### Calculated Debye temperature, longitudinal speed of sound, elastic constant C33 and elastic constant C44 of crystals of space group I4/mmm

Each of the 11 crystals of space group I4/mmm in the table was calculated with PET-MAD-S 1.6 in UPET 0.3.1, and the columns give the resulting Debye temperature, longitudinal speed of sound, elastic constant C33 and elastic constant C44.

| crystal | elastic Debye temperature (K) | longitudinal speed of sound (km/s) | C33 (GPa) | C44 (GPa) |
|---|---|---|---|---|
| Ti2NbN3 | 672.52 | 8.184 | 579.7 | 74 |
| Zr2HfN3 | 547.30 | 6.493 | 476.0 | 101 |
| Ti2Ta3C5 | 582.50 | 6.578 | 568.4 | 122 |
| Ca2As | 353.86 | 5.293 | 121.9 | 32 |
| Zr2TaC2N | 580.72 | 6.787 | 562.4 | 123 |
| Al | 442.54 | 6.684 | 114.7 | 37 |
| Zr2Ta3C5 | 540.63 | 6.331 | 563.2 | 114 |
| Hf2Ta3C5 | 487.17 | 5.702 | 581.7 | 107 |
| Nb2Ru | 359.57 | 5.363 | 254.8 | 81 |
| Hf4TiN5 | 483.71 | 5.759 | 469.2 | 94 |
| BaSrBi | 169.80 | 2.889 | 66.4 | 19 |

The highest longitudinal speed of sound in the table belongs to Ti2NbN3 (8.184 km/s), the lowest to BaSrBi (2.889 km/s). In this table, Debye temperature and longitudinal speed of sound tend to rise together. Against this tendency, Zr2Ta3C5 combines a higher Debye temperature than Al (540.63 K against 442.54 K) with a longitudinal speed of sound that is lower (6.331 km/s against 6.684 km/s). For the 4 crystals that contain nitrogen, the mean longitudinal speed of sound comes to 6.806 km/s. The remaining crystals average 5.549 km/s.